The following table covers 8 crystals of space group Pmmn. Their band gap, density and lattice parameter a are not measured values but results of r2SCAN+rVV10 calculations that I carried out with VASP.

```
crystal	band gap (eV)	density (g/cm³)	a (Å)
TaMoS4	0.00	5.95	3.26
TiBrN	0.92	4.30	3.36
RuB2	0.00	7.59	2.87
NiSi	0.00	6.41	2.96
TaNbN2	0.00	11.74	3.08
TiBrO	0.00	4.45	3.37
ScInN2	2.18	6.49	3.25
CrSBr	0.81	4.10	3.53
```

Of the crystals in the table, CrSBr has the largest lattice parameter a (3.53 Å) and RuB2 the smallest (2.87 Å). A larger lattice parameter a usually goes with a lower density in this table.

Compared with RuB2, TaNbN2 has a larger lattice parameter a, 3.08 Å against 2.87 Å. Its density, however, is higher: 11.74 g/cm³ for TaNbN2 and 7.59 g/cm³ for RuB2. Taking the 3 crystals that contain bromine as a group, I obtain a mean lattice parameter a of 3.42 Å, against 3.08 Å for all other entries.